Crystals of space group Pm: mean nearest-neighbour distance and density

The table holds calculated mean nearest-neighbour distance and density. It covers 8 crystals of space group Pm. The calculations used PET-MAD-S 1.6 in UPET. Mean atomic mass comes from the chemical formula alone, not from the calculations.

| crystal | mean nearest-neighbour distance (Å) | density (g/cm³) | mean atomic mass (u) |
|---|---|---|---|
| ZrNbRu2Si2 | 2.5318 | 8.050 | 73.74 |
| Si3Ge4Sn | 2.4338 | 4.416 | 61.69 |
| ZnCd3Te4 | 2.7439 | 5.671 | 114.13 |
| Si6GeSn | 2.3880 | 3.379 | 44.98 |
| ZnCd3Se4 | 2.5561 | 5.483 | 89.81 |
| Y2Tl2S3O | 2.6236 | 5.869 | 87.34 |
| ZnCd3S4 | 2.4488 | 4.633 | 66.36 |
| Zr2Ta3NbSn2 | 2.7428 | 11.117 | 131.95 |

The largest mean nearest-neighbour distance belongs to ZnCd3Te4, at 2.7439 Å. The smallest mean nearest-neighbour distance belongs to Si6GeSn, at 2.3880 Å. In most cases a larger mean nearest-neighbour distance goes with a higher mean atomic mass. This is a tendency, not a law. Compare ZnCd3Te4 and Zr2Ta3NbSn2. The mean nearest-neighbour distance of ZnCd3Te4 is larger: 2.7439 Å against 2.7428 Å. But its mean atomic mass is lower: 114.13 u against 131.95 u. Whether each crystal can be made remains open. Some appear only on paper.